We calculated elastic constant C44, band gap and volume per atom for 8 crystals that contain selenium. The runs used rev-vdW-DF2 in CP2K. Results are in the table.

```
crystal            C44 (GPa)  band gap (eV)  volume per atom (Å³)
Al2SeS (P-6m2)            10            1.2                  23.5
Al2TeSe (R3m)              9            1.0                  28.4
Sr2Bi2Se5 (P-3m1)         29            0.6                  30.4
Cd2SeS (P-4m2)            21            0.6                  27.7
InSe (P6_3/mmc)            8            0.2                  30.6
ReSeS (P-6m2)             18            0.0                  18.9
Hg2SeS (P-4m2)            15            0.0                  28.7
TaMoSe4 (P-6m2)           12            0.0                  21.7
```

The elastic constant C44 does not follow the band gap in any clear way in this set. The elastic constant C44 ranges from 8 GPa for InSe to 29 GPa for Sr2Bi2Se5.